For each of 10 crystals of three elements, the table shows the volume per atom, Poisson's ratio and elastic constant C33. These are calculated values (PET-OMat-S, UPET 0.3.1).

```
crystal,volume per atom (Å³),Poisson's ratio,C33 (GPa)
Pt2NCl (P-4m2),15.769,0.41,224.10
TaMoN2 (P4/mmm),10.523,0.38,614.88
Ga2BiAs (P3m1),28.688,0.31,89.09
FeNi4S8 (R-3m),16.287,0.30,68.98
Al2Ni5Cu (I4/mmm),11.365,0.30,232.41
TiMoSi2 (P-6m2),14.999,0.29,340.48
SrAs2O6 (P-31m),12.984,0.28,140.01
AlGaBi2 (R3m),33.766,0.26,73.15
Al3As2N (I-4m2),18.169,0.25,117.02
NbCrC2 (P-6m2),9.986,0.23,733.32
```

- Of all entries, Pt2NCl has the highest Poisson's ratio (0.41) and NbCrC2 the lowest Poisson's ratio (0.23).
- Knowing the elastic constant C33 of a crystal in this table says little about its Poisson's ratio.
- The mean Poisson's ratio is 0.35 among the 3 crystals that contain nitrogen and 0.28 among the others.